**Band gap, electron affinity and ionisation energy across films that contain indium**

This table holds calculated values of band gap, electron affinity and ionisation energy for 13 films that contain indium. The calculations used PBE+D3 and were run in CP2K 2026.2. All crystals entered the calculations in structures previously relaxed with PBE.

```
crystal            crystal structure    film  band gap (eV)  electron affinity (eV)  ionisation energy (eV)
Al2Ga2InSb5(100)                Imm2   6.7 Å          0.186                    4.52                   4.708
GaInAsN(11-20)                   R3m   7.4 Å          0.212                    4.29                   4.501
InN(11-20)                  wurtzite   5.4 Å          0.373                    4.83                   5.201
GaIn2Sb3(100)                  I-4m2   4.6 Å          0.761                    3.95                   4.715
ZnIn2Se4(101)                  I-42m  15.7 Å          0.850                    4.91                   5.756
Ga2In2AsP3(11-20)                R3m  10.2 Å          0.999                    4.14                   5.135
GaInAsP(010)                      Cm   6.2 Å          1.048                    4.36                   5.410
GaInSb2(11-20)                  P3m1   4.5 Å          1.343                    3.69                   5.033
In2S3(10-11)                    R-3c   8.2 Å          1.397                    5.30                   6.697
Ga2In3P5(100)                  I-4m2   4.1 Å          1.412                    4.06                   5.477
AlInS3(10-10)                    R-3   7.3 Å          1.456                    4.96                   6.418
AlInO3(11-20)                    R3c   5.2 Å          1.501                    5.00                   6.501
InHO2(100)                    Pmn2_1  13.3 Å          1.510                    4.92                   6.435
```

Crystals with a higher ionisation energy mostly have a larger electron affinity as well. An exception appears between Ga2In3P5(100) (ionisation energy 5.477 eV, electron affinity 4.06 eV) and Al2Ga2InSb5(100) (ionisation energy 4.708 eV, electron affinity 4.52 eV). The ionisation energy is higher for Ga2In3P5(100), but its electron affinity is smaller. A further exception is GaInSb2(11-20): its ionisation energy of 5.033 eV is higher than the 4.501 eV of GaInAsN(11-20), yet its electron affinity (3.69 eV) is smaller than that of GaInAsN(11-20) (4.29 eV). Among the 7 crystals that contain gallium, the electron affinity averages 4.14 eV. Outside this group the average is 4.99 eV. Of all entries, In2S3(10-11) has the largest electron affinity, 5.30 eV, and GaInSb2(11-20) the smallest, 3.69 eV.